We calculate the volume per atom, formation energy and density of 9 crystals of space group P4_2/mnm with SevenNet-l3i5, running SevenNet 0.13.0, and collect the results in this table. Unlike the other columns, the mean atomic mass follows from the formula rather than from the calculations.

| crystal | mean atomic mass (u) | volume per atom (Å³) | formation energy (eV/atom) | density (g/cm³) |
|---|---|---|---|---|
| BeO | 12.5 | 7.29 | -2.745 | 2.85 |
| TaO2 | 71.0 | 12.01 | -2.568 | 9.81 |
| NbO2 | 41.6 | 12.23 | -2.403 | 5.65 |
| ZnO | 40.7 | 13.00 | -1.415 | 5.20 |
| Na3CuO3 | 25.8 | 13.66 | -1.148 | 3.14 |
| ZnBi2O6 | 64.4 | 13.51 | -0.922 | 7.91 |
| LuPt4P2 | 145.3 | 16.57 | -0.761 | 14.56 |
| ZnSe | 72.2 | 24.90 | -0.662 | 4.81 |
| HgBi2O6 | 79.4 | 15.04 | -0.632 | 8.77 |

BeO shows the smallest volume per atom (7.29 Å³), while ZnSe shows the largest (24.90 Å³). As a rule, though not without exceptions, the formation energy is higher where the volume per atom is larger.

Na3CuO3 and ZnBi2O6 run against this tendency: Na3CuO3 has the larger volume per atom (13.66 Å³ against 13.51 Å³), yet its formation energy is lower (-1.148 eV/atom against -0.922 eV/atom). For the 3 crystals that contain zinc, the volume per atom averages 17.14 Å³, compared with 12.80 Å³ for the rest.